This table gives calculated values of the electron affinity and minimum direct gap for 7 films that contain oxygen. The calculations used PBEsol and were carried out in CP2K. Prior to these calculations, the structures were relaxed with r2SCAN.

\begin{tabular}{lrrrr}
\hline
crystal & crystal structure & film & electron affinity (eV) & minimum direct gap (eV) \\
\hline
YNbO4(001) & P2/c & 10.5 Å & 3.8 & 3.56 \\
LiSbO3(11-20) & R-3 & 10.4 Å & 5.3 & 2.15 \\
CaMoO4(001) & I4\_1/a & 11.3 Å & 4.3 & 3.27 \\
HfO2(110) & I4\_1/amd & 4.2 Å & 2.4 & 2.99 \\
Ag2O(111) & Pn-3m & 10.9 Å & 4.8 & 0.30 \\
Nb2O5(010) & Pmmn & 6.4 Å & 4.1 & 2.76 \\
Li2MgZrO4(100) & I-4m2 & 4.2 Å & 1.5 & 4.05 \\
\hline
\end{tabular}

The minimum direct gap ranges from 0.30 eV for Ag2O(111) to 4.05 eV for Li2MgZrO4(100). A larger minimum direct gap is, for the most part, accompanied by a smaller electron affinity. A counterexample is provided by YNbO4(001) and HfO2(110). With a minimum direct gap of 3.56 eV, YNbO4(001) exceeds the 2.99 eV of HfO2(110) in this respect, yet its electron affinity is larger: 3.8 eV, as opposed to 2.4 eV for HfO2(110).